Computed values for crystals that contain strontium: mean nearest-neighbour distance and density

I calculated the mean nearest-neighbour distance and density of 11 crystals that contain strontium with PBEsol, using Quantum ESPRESSO, and put the results in the table below. The mean atomic mass in the table is taken from the formula and is not a calculation result.

| crystal | mean nearest-neighbour distance (Å) | mean atomic mass (u) | density (g/cm³) |
|---|---|---|---|
| BaSr2O3 (P-3m1) | 2.607 | 60 | 5.508 |
| Sr2HN (P-3m1) | 2.608 | 48 | 4.165 |
| SrF2 (fluorite) | 2.493 | 42 | 4.372 |
| Sr2MgWO6 (I4/m) | 2.067 | 48 | 6.490 |
| BaSrZrHfO6 (P4mm) | 2.233 | 59 | 6.885 |
| SrCo2P2 (I4/mmm) | 2.377 | 53 | 5.611 |
| Sr2NiMoO6 (Fm-3m) | 2.087 | 43 | 5.951 |
| Sr2TeS (P4/mmm) | 3.162 | 84 | 4.395 |
| SrCl2 (I4_1/amd) | 2.863 | 53 | 2.413 |
| Sr4PtO6 (R-3c) | 2.235 | 58 | 6.661 |
| Sr2AlPd2 (Fdd2) | 2.771 | 83 | 5.777 |

- I get the largest mean nearest-neighbour distance for Sr2TeS, 3.162 Å, and the smallest mean nearest-neighbour distance for Sr2MgWO6, 2.067 Å.
- Crystals with a larger mean nearest-neighbour distance mostly have a lower density, though not in every case.
- It doesn't hold for every pair. For Sr2AlPd2 I get a mean nearest-neighbour distance of 2.771 Å and a density of 5.777 g/cm³, for SrF2 a mean nearest-neighbour distance of 2.493 Å and a density of 4.372 g/cm³, so Sr2AlPd2 has the larger mean nearest-neighbour distance but its density is higher.
- I also see this with BaSrZrHfO6 compared to Sr2MgWO6. The mean nearest-neighbour distance of BaSrZrHfO6 is larger, 2.233 Å against 2.067 Å, while its density is higher, 6.885 g/cm³ against 6.490 g/cm³.

Whether all of these crystals can be made is not something these calculations show. Some of them exist only on paper.